## Crystals of space group P4/mmm: calculated mean nearest-neighbour distance, density and effective hole mass

For each of the 10 crystals of space group P4/mmm below, the mean nearest-neighbour distance, density and effective hole mass were calculated with PBE, using CP2K 2026.2.

| crystal | mean nearest-neighbour distance (Å) | density (g/cm³) | hole mass (mₑ) |
|---|---|---|---|
| Rb2SnPbBr6 | 3.1993 | 3.86 | 0.1 |
| K2SnPbCl6 | 3.0449 | 2.81 | 0.1 |
| CsPbI2Br | 3.3765 | 4.46 | 0.1 |
| CsRbAu2 | 3.7024 | 6.32 | 0.2 |
| Ca2SeS | 2.9304 | 3.15 | 0.4 |
| BaTiSO2 | 2.3142 | 4.97 | 0.6 |
| LaScAl2O6 | 1.9996 | 5.34 | 0.8 |
| Sr2ZrTiO6 | 2.1615 | 5.02 | 1.3 |
| Sr2ScTaO6 | 2.1428 | 6.09 | 1.5 |
| Ba2ScTaO6 | 2.1839 | 6.90 | 1.6 |

The highest density here belongs to Ba2ScTaO6 (6.90 g/cm³), and the lowest to K2SnPbCl6 (2.81 g/cm³). As a rule, though not always, a larger effective hole mass comes with a higher density. Sr2ZrTiO6 and CsRbAu2 run against this trend. The effective hole mass of Sr2ZrTiO6 is larger (1.3 mₑ versus 0.2 mₑ), while its density is lower (5.02 g/cm³ versus 6.32 g/cm³).

Measured volumes are generally a little smaller than those from PBE, so measured densities tend to be slightly higher.